## Computed maximum shift of a host atom and outward shift of the neighbours across point defects in crystals that contain oxygen

Calculations with rigid-ion Morse in LAMMPS gave the maximum shift of a host atom and outward shift of the neighbours of 15 point defects in crystals that contain oxygen, which are listed here.

```
crystal   crystal structure                                                                        defect  max. shift of a host atom (Å)  mean outward shift of neighbours (Å)
Mg3ZnO4                Cmmm    Mg-on-Zn antisite, −1% biaxial strain in the (001) plane, cell of 32 atoms                           0.02                                  0.01
Mg6ZnO7                C2/m                             Zn-on-Mg antisite (site 2 of 3), cell of 42 atoms                           0.02                                 −0.02
Mg3Zn2O5               C2/m                                           Mg-on-Zn antisite, cell of 30 atoms                           0.02                                  0.01
MgZn3O4               I-42m                             Mg-on-Zn antisite (site 1 of 2), cell of 32 atoms                           0.02                                  0.02
MgZn2O3               I-4m2  Mg-on-Zn antisite, −2.4% biaxial strain in the (001) plane, cell of 30 atoms                           0.02                                  0.02
Mg2Zn5O7                R3m                             Zn-on-Mg antisite (site 1 of 2), cell of 42 atoms                           0.03                                 −0.02
MgZnO2                 P3m1                             Mg-on-Zn antisite (site 2 of 4), cell of 48 atoms                           0.03                                  0.02
Mg3Mn2O5               C2/m                             Mn-on-Mg antisite (site 2 of 2), cell of 30 atoms                           0.04                                  0.04
SiGe3O8                P2/m                             Si-on-Ge antisite (site 1 of 2), cell of 48 atoms                           0.05                                 −0.04
ScFeO3                  R3c                                           Fe-on-Sc antisite, cell of 40 atoms                           0.06                                 −0.04
Sr3Ca2O5               C2/m                             Ca-on-Sr antisite (site 2 of 2), cell of 30 atoms                           0.09                                 −0.08
GeSn3O8                P2/m                             Ge-on-Sn antisite (site 2 of 2), cell of 24 atoms                           0.12                                 −0.10
ZrTiO4                I-4m2    Zr-on-Ti antisite, −1% biaxial strain in the (001) plane, cell of 30 atoms                           0.13                                  0.11
ZrTi3O8                  Cm                             Zr-on-Ti antisite (site 2 of 3), cell of 36 atoms                           0.15                                  0.10
SnSiO4                 Cmmm  Si-on-Sn antisite, −1.5% biaxial strain in the (010) plane, cell of 24 atoms                           0.25                                 −0.13
```

No consistent relation between the outward shift of the neighbours and the maximum shift of a host atom is apparent here. The largest outward shift of the neighbours in the table belongs to the Zr-on-Ti antisite in ZrTiO4, at 0.11 Å. The smallest outward shift of the neighbours belongs to the Si-on-Sn antisite in SnSiO4, at −0.13 Å.